For 14 crystals that contain sulfur, the table gives the band gap and density as calculated in SIESTA at the PBE level.

```
crystal              band gap (eV)  density (g/cm³)
Mg2HgSn2S5 (I4/mmm)            0.0             4.91
TaNbS5 (Pm)                    0.0             4.20
Cs2BaZrS4 (P-3m1)              0.0             4.13
AlGaIn2Se3S3 (P1)              0.0             4.80
VS (Pnma)                      0.0             5.02
InAgS2 (Pmn2_1)                0.0             4.56
KLaHf2S6 (P4/mmm)              0.4             4.92
ZnHgS2 (R3m)                   0.5             5.73
LiGaTeS (Aem2)                 0.8             3.79
Cd2SeS (Cm)                    0.9             5.07
LaInTeS (R3m)                  1.1             5.14
CdZnS2 (R3m)                   1.4             4.30
Mg5Cd3S8 (P3m1)                1.9             3.04
MgS (P6_3mc)                   3.3             1.98
```

The density does not follow the band gap in any clear way here. For the 3 entries that contain magnesium, the mean density comes to 3.31 g/cm³. The other entries average 4.70 g/cm³. The density ranges from 1.98 g/cm³ for MgS to 5.73 g/cm³ for ZnHgS2.